Calculated values: shear modulus, elastic constant C44 and mean nearest-neighbour distance of crystals that contain tungsten

The table below lists the shear modulus, elastic constant C44 and mean nearest-neighbour distance of 12 crystals that contain tungsten, calculated with PBEsol in VASP 6.6.1. Unlike the other columns, the mean atomic mass is derived from the formula rather than from the calculations.

```
crystal          structure  shear modulus (GPa)  mean atomic mass (u)  C44 (GPa)  mean nearest-neighbour distance (Å)
CaWO3     cubic perovskite                49.91                  54.4         16                                2.131
Ca2ZnWO6             Fm-3m                51.94                  42.5         41                                2.089
Ba2FeWO6             Fm-3m                74.32                  61.0         88                                2.138
TaW7                 P-4m2               131.97                 183.5         91                                2.600
Al5RhW2             P4/mmm                76.17                  75.7         96                                2.691
V2ReW              Heusler               124.47                 118.0        108                                2.621
IrW7                  Pm-3               152.47                 184.9        114                                2.575
WP                  I4_1md               123.39                 107.4        115                                2.447
TaRhWMo              F-43m                83.07                 140.9        117                                2.723
RuWMo2             Heusler                97.31                 119.2        118                                2.694
NbW2CN2              P-6m2               251.72                  83.4        230                                2.186
HfW2C3               P-3m1               189.50                  97.0        234                                2.194
```

Among these crystals, HfW2C3 shows the highest elastic constant C44 (234 GPa), while CaWO3 shows the lowest (16 GPa). As a rule, though with some exceptions, the elastic constant C44 is higher for crystals whose shear modulus is higher.

Compared with TaRhWMo, TaW7 has a higher shear modulus (131.97 GPa versus 83.07 GPa) but a lower elastic constant C44 (91 GPa versus 117 GPa), contrary to the general pattern. Averaged over the 3 crystals that contain oxygen, the elastic constant C44 is 48 GPa. The remaining crystals give a mean of 136 GPa. It remains open, from calculations like these, whether each crystal can be made. Some of them exist only on paper.